The unnamed code was used with PBE to calculate the volumes per atom of 10 crystals that contain phosphorus. The table gives the results. Unlike the other columns, the mean atomic mass is fixed by the formula. It was not calculated.

| crystal | mean atomic mass (u) | volume per atom (Å³) |
|---|---|---|
| B3P2 (R-3c) | 18.88 | 10.3 |
| PN (Imm2) | 22.49 | 17.5 |
| PN (Pmc2_1) | 22.49 | 20.3 |
| B2P3 (R-3m) | 22.91 | 12.9 |
| ScGa3P2 (P6/mmm) | 52.68 | 18.7 |
| InP (I4/mmm) | 72.90 | 21.8 |
| GaAg2P (P4/mmm) | 79.11 | 18.6 |
| ScIn3SbP (P4/mmm) | 90.36 | 30.8 |
| Sb3P (Cu3Au type) | 99.06 | 24.5 |
| CrAu3P (Pm-3m) | 134.78 | 21.1 |

In volume per atom, ScIn3SbP leads the table with 30.8 Å³. B3P2 comes last with 10.3 Å³. The volume per atom tends to follow the mean atomic mass. It is mostly larger where the mean atomic mass is higher. Check GaAg2P and PN (Pmc2_1) for yourself. GaAg2P has the higher mean atomic mass (79.11 u, against 22.49 u for PN (Pmc2_1)), yet its volume per atom (18.6 Å³) is smaller than that of PN (Pmc2_1) (20.3 Å³).